### Band gaps of crystals that contain oxygen

Calculated band gaps for 11 crystals that contain oxygen (HSE06, VASP 6.6.1). These calculations use geometries relaxed earlier with PBE. The mean atomic mass is not a calculated result but follows from the formula.

| crystal | structure | band gap (eV) | mean atomic mass (u) |
|---|---|---|---|
| Ga3InO6 | R3 | 3.6 | 42.0 |
| Sc4Al2GaInO12 | R3 | 5.4 | 30.5 |
| ZrHf2Pb3O9 | Pm | 3.7 | 80.9 |
| Si4SN4O | Cm | 6.0 | 21.6 |
| Ga3In3WO12 | R3 | 3.5 | 48.9 |
| AlGa3In4O12 | R3 | 3.3 | 44.4 |
| HfGe3O8 | Immm | 3.1 | 43.7 |
| Li2HIO | Pnma | 5.4 | 31.6 |
| SrZrAl2O6 | R32 | 5.0 | 32.9 |
| NbSi2BiO8 | I-4m2 | 2.1 | 40.5 |
| Ba3SiO | Pm-3m | 0.0 | 91.2 |

Si4SN4O has the largest band gap, at 6.0 eV. Ba3SiO has the smallest, at 0.0 eV. The mean atomic mass broadly runs against the band gap: a larger band gap usually comes with a lower mean atomic mass. ZrHf2Pb3O9 goes against this: its band gap is larger than that of NbSi2BiO8 (3.7 eV against 2.1 eV), yet its mean atomic mass of 80.9 u is higher than the 40.5 u of NbSi2BiO8.